# Net spin moment per atom, density and volume per atom in a set of crystals that contain vanadium

I calculated the net spin moment per atom, density and volume per atom of 9 crystals that contain vanadium with PBEsol in VASP 6.6.1 and list the results in the table below. The column of mean atomic masses reflects only the composition given by each formula, not the calculations.

| crystal | structure | net moment per atom (μB) | density (g/cm³) | volume per atom (Å³) | mean atomic mass (u) |
|---|---|---|---|---|---|
| VWO5 | Amm2 | 0.106 | 6.002 | 12.4 | 45.0 |
| NbVSe5 | Cm | 0.112 | 4.765 | 26.8 | 77.0 |
| Zr2HfVN4 | C2/m | 0.120 | 8.856 | 11.0 | 58.5 |
| V2Se5 | Cmmm | 0.132 | 4.750 | 24.8 | 71.0 |
| VCo2Ni | R-3m | 0.156 | 8.963 | 10.5 | 56.9 |
| Hf3V2N5 | Immm | 0.251 | 11.436 | 10.3 | 70.7 |
| KVSO | Pmm2 | 0.500 | 2.783 | 20.6 | 34.5 |
| VS | rock salt | 0.790 | 4.931 | 14.0 | 41.5 |
| V2O3 | Ia-3 | 0.799 | 4.961 | 10.0 | 30.0 |

In terms of volume per atom, NbVSe5 (26.8 Å³) and V2O3 (10.0 Å³) mark the two ends of the set. As a rule, though not without exceptions, the crystals with a higher density are those whose volume per atom is smaller.

Compare NbVSe5 and KVSO. The density of NbVSe5 is higher (4.765 g/cm³ against 2.783 g/cm³), but its volume per atom is larger (26.8 Å³ against 20.6 Å³), contrary to the tendency. The atoms of NbVSe5 are heavier on average than those of KVSO (77.0 u against 34.5 u). Because density is the mean atomic mass divided by the volume per atom, this is why NbVSe5 is denser, in spite of its larger volume per atom.